Density, volume per atom, lattice parameter c and formation energy of crystals of space group Amm2 that contain germanium

For this part of the report, 6 crystals of space group Amm2 that contain germanium were calculated with LDA in the unnamed plane-wave code, and their density, volume per atom, lattice parameter c and formation energy are given in the table.

| crystal | density (g/cm³) | volume per atom (Å³) | c (Å) | formation energy (eV/atom) |
|---|---|---|---|---|
| Ba2Ge5Sn | 6.25 | 25.111 | 11.5475 | −0.4426 |
| Ba2GeSn5 | 6.84 | 28.570 | 12.4278 | −0.5186 |
| CaGeSnPb5O2 | 9.32 | 23.148 | 10.1227 | −0.6222 |
| Sr5CaGeSnO2 | 4.86 | 23.973 | 9.9440 | −1.6837 |
| CrWSi2Ge2 | 9.19 | 13.162 | 7.8221 | −0.1855 |
| CaMg5GeSnO2 | 4.01 | 15.931 | 8.6015 | −1.3136 |

Ba2GeSn5 came out with the largest lattice parameter c, 12.4278 Å, and CrWSi2Ge2 with the smallest lattice parameter c, 7.8221 Å. When the crystals were compared, those with a larger volume per atom mostly also had a larger lattice parameter c. Sr5CaGeSnO2 and CaGeSnPb5O2 went against this. With 23.973 Å³, Sr5CaGeSnO2 had a larger volume per atom than CaGeSnPb5O2, which had 23.148 Å³. Even so, the lattice parameter c of Sr5CaGeSnO2, 9.9440 Å, was smaller than that of CaGeSnPb5O2, 10.1227 Å.

LDA usually gives volumes slightly smaller than measured ones, and therefore densities that are slightly too high.